**Table of lattice parameter c and mean nearest-neighbour distance for crystals of space group P2_1**

For 8 crystals of space group P2_1 I computed lattice parameter c and mean nearest-neighbour distance at the SevenNet-0+D3(BJ) level in SevenNet. The table gives the values. The mean atomic mass is not a result of the calculations. It follows directly from the formula.

```
crystal  mean atomic mass (u)  c (Å)  mean nearest-neighbour distance (Å)
HfTiSe4                 90.37  6.299                                2.589
LuNbO4                  55.31  5.338                                2.035
SiGeO4                  27.45  5.090                                1.643
LuTaO4                  69.99  5.311                                2.039
ZrHfO4                  55.62  5.272                                2.091
ScTaO4                  48.32  5.207                                2.028
YNbO4                   40.97  5.420                                2.037
SiGeN2O                 28.95  5.376                                1.701
```

I find the largest mean nearest-neighbour distance for HfTiSe4 (2.589 Å) and the smallest for SiGeO4 (1.643 Å). In most cases I see a larger mean nearest-neighbour distance go along with a higher mean atomic mass. An exception is LuNbO4: its mean atomic mass (55.31 u) is higher than that of YNbO4 (40.97 u), yet its mean nearest-neighbour distance (2.035 Å) is smaller than that of YNbO4 (2.037 Å).